# Band gaps for a set of crystals that contain selenium

Calculated with RPBE in SIESTA 5.4.2, the band gaps of 9 crystals that contain selenium are collected in the table below. Relaxation of the crystal structures had been carried out with PBE beforehand. No calculation is behind the mean atomic mass. It is fixed by the formula.

| crystal | structure | band gap (eV) | mean atomic mass (u) |
|---|---|---|---|
| Mn2SeS | C222 | 1.4 | 55 |
| Ni2SeS | P-6m2 | 0.0 | 57 |
| LiGaSeS | P3m1 | 1.0 | 47 |
| AlCuSe2 | I-42d | 1.2 | 62 |
| Na3Tl2Ag3Se4 | Cm | 1.2 | 93 |
| Zn5Se2S3 | R3m | 1.8 | 58 |
| Zr2HfGeSe8 | Pmm2 | 0.0 | 89 |
| CoAuSe4 | P2_1/c | 0.0 | 95 |
| MgCdSe2 | P6_3mc | 1.5 | 74 |

Band gap and mean atomic mass do not appear to be related in any clear way here.